A table of 10 yttrium-doped crystals is given below, with the density of states near the Fermi level and change in volume per atom of each. These quantities were computed with PBEsol, and VASP was used for the calculations.

```
crystal      crystal structure                                                            defect  DOS within 0.4 eV of the Fermi level (states/eV per atom)  change in volume (%)
SrAg2Si2                I4/mmm                                         Y-doped, cell of 25 atoms                                                        0.3                  -1.9
NbW2               cubic Laves                                         Y-doped, cell of 24 atoms                                                        0.8                   1.6
LiSc2Pt                Heusler                                         Y-doped, cell of 32 atoms                                                        0.7                   1.3
LuCu5                    I-4m2  Y-doped, −2% biaxial strain in the (001) plane, cell of 24 atoms                                                        0.5                   0.5
LiHg                 CsCl type                                         Y-doped, cell of 32 atoms                                                        0.3                   4.0
LuH2                    I4/mmm  Y-doped, −2% biaxial strain in the (001) plane, cell of 24 atoms                                                        0.2                   1.0
HfTi3Be4Si4               P2/m                                         Y-doped, cell of 24 atoms                                                        0.3                   4.4
HfNbO4                   P-4m2                                         Y-doped, cell of 24 atoms                                                        0.4                   2.3
La3Al11                   Immm                                         Y-doped, cell of 28 atoms                                                        0.4                  -1.2
Sc9ZrIn2                P4/mmm                                         Y-doped, cell of 24 atoms                                                        1.4                   1.2
```

The lowest density of states near the Fermi level in this set, 0.2 states/eV per atom, belongs to Y-doped LuH2, and the highest density of states near the Fermi level, 1.4 states/eV per atom, belongs to Y-doped Sc9ZrIn2. A clear link between density of states near the Fermi level and change in volume per atom is not apparent in this set of crystals.